## Table of lattice parameter c, density and volume per atom: crystals of space group P-4m2 that contain selenium

Calculated with TM in VASP 6.6.1: lattice parameter c, density and volume per atom of 7 crystals of space group P-4m2 that contain selenium.

| crystal | c (Å) | density (g/cm³) | volume per atom (Å³) |
|---|---|---|---|
| Ga3CuAs2Se2 | 11.220 | 5.475 | 22.008 |
| Zn3CdSe4 | 11.673 | 5.432 | 23.861 |
| Ga3AuAs2Se2 | 11.769 | 6.327 | 23.420 |
| MgHgSe2 | 11.965 | 5.773 | 27.532 |
| ZnHgSe2 | 12.068 | 6.864 | 25.640 |
| HgCdSe2 | 12.256 | 6.764 | 28.905 |
| HgPbSe2 | 13.562 | 6.935 | 33.866 |

Mostly, the volume per atom is larger in crystals whose lattice parameter c is larger. Ga3AuAs2Se2 and Zn3CdSe4 go against this. Ga3AuAs2Se2 has the larger lattice parameter c (11.769 Å against 11.673 Å), yet its volume per atom is smaller: 23.420 Å³ against 23.861 Å³. Split the table into the 4 crystals that contain mercury and the rest. The mean lattice parameter c is 12.463 Å in the first group and 11.554 Å in the second. Of all entries, HgPbSe2 shows the largest lattice parameter c (13.562 Å) and Ga3CuAs2Se2 the smallest (11.220 Å).